Calculations with PBE in VASP 6.6.1 gave the maximum shift of a host atom and outward shift of the neighbours of the 20 point defects in crystals that contain aluminium listed here.

```
crystal      crystal structure                                                defect  max. shift of a host atom (Å)  mean outward shift of neighbours (Å)
Li2AlAgN2               Pmn2_1                          Ag vacancy, cell of 23 atoms                           1.99                                -0.230
AlGaAsN                   P3m1  As vacancy (next to 3 Al and 1 Ga), cell of 31 atoms                           0.45                                -0.191
AlInO3                     R32                   Al-on-In antisite, cell of 40 atoms                           0.26                                -0.179
Al3In3SbAs5                 Cm  As vacancy (next to 2 Al and 2 In), cell of 35 atoms                           0.55                                -0.153
AlGaIn2O6                   Cm     Al-on-In antisite (6-fold site), cell of 30 atoms                           0.26                                -0.145
GaAlP2                    P3m1   P vacancy (next to 1 Al and 3 Ga), cell of 31 atoms                           0.21                                -0.121
YScAlN3                   P3m1                    Al-on-Y antisite, cell of 24 atoms                           0.47                                -0.111
Al2SbAs                    R3m                   Al-on-Sb antisite, cell of 28 atoms                           0.17                                -0.095
Al2O3                     C2/m             O vacancy (site 2 of 3), cell of 29 atoms                           0.15                                -0.069
Y3Sc2AlN6                 P3m1      Sc-on-Y antisite (site 2 of 3), cell of 36 atoms                           0.07                                -0.067
AlIn3P4                  P-43m                          Al vacancy, cell of 31 atoms                           0.06                                -0.059
Al4AsP3                  P-43m                          Al vacancy, cell of 31 atoms                           0.23                                -0.053
Al2CdSe4                spinel                          Cd vacancy, cell of 27 atoms                           0.08                                -0.051
AlGa2P3                   P3m1            Ga vacancy (site 2 of 2), cell of 23 atoms                           0.05                                -0.048
NbAlCo2                 P4/mmm                   Al-on-Nb antisite, cell of 32 atoms                           0.04                                -0.030
Al2Ru                   I4/mmm                          Ru vacancy, cell of 26 atoms                           0.07                                -0.026
Al4InAs2P3                 R3m            Al vacancy (site 1 of 4), cell of 39 atoms                           0.35                                -0.020
AlGa3InAs5                 R3m     Al-on-Ga antisite (site 2 of 3), cell of 30 atoms                           0.01                                -0.008
HfTaAlC                  P-3m1                   Ta-on-Al antisite, cell of 32 atoms                           0.05                                 0.009
Al4GaSb2As3                R3m     As-on-Al antisite (site 2 of 4), cell of 30 atoms                           0.16                                 0.128
```

The table showed a tendency for crystals of larger outward shift of the neighbours to have a smaller maximum shift of a host atom. Not every crystal followed this tendency. The Al vacancy in Al4InAs2P3, with an outward shift of the neighbours of -0.020 Å, had a larger outward shift of the neighbours than the O vacancy in Al2O3 (-0.069 Å), yet its maximum shift of a host atom of 0.35 Å was larger than the 0.15 Å of the O vacancy in Al2O3.